Calculations with PBE in CP2K 2026.2 provide the minimum direct gap and formation energy of the 15 crystals that contain phosphorus compiled below.

| crystal | minimum direct gap (eV) | formation energy (eV/atom) |
|---|---|---|
| Li2P3 (C2/m) | 0.89 | −0.37 |
| Sr2CdP2 (Ibam) | 0.99 | −0.87 |
| Lu2TaPO8 (Cm) | 3.33 | −2.80 |
| Al2In2Sb3P (Pmm2) | 0.21 | −0.19 |
| IrP2 (P2_1/c) | 1.54 | −0.74 |
| Al5AsP3N (Cm) | 0.36 | −0.64 |
| Na3PH6O7 (R3) | 4.72 | −1.57 |
| Li3PTe4 (I-42m) | 0.83 | −0.50 |
| AlIn2As2P (Cm) | 0.39 | −0.34 |
| Ga4As3P (P-43m) | 0.42 | −0.38 |
| Ga3As2P (Imm2) | 0.48 | −0.39 |
| CaLiP (P-62m) | 1.54 | −1.06 |
| AlIn3P4 (Amm2) | 0.88 | −0.36 |
| Al6SbAs4P (R3) | 1.44 | −0.43 |
| B4PN3 (Cm) | 2.15 | −0.57 |

Across the table, formation energy and minimum direct gap tend to run in opposite directions: crystals with a higher formation energy mostly have a smaller minimum direct gap. The tendency does not hold for Li2P3 relative to Al5AsP3N: with −0.37 eV/atom against −0.64 eV/atom, Li2P3 has the higher formation energy, but its minimum direct gap of 0.89 eV is larger than that of Al5AsP3N, 0.36 eV. The formation energy ranges from −2.80 eV/atom for Lu2TaPO8 to −0.19 eV/atom for Al2In2Sb3P.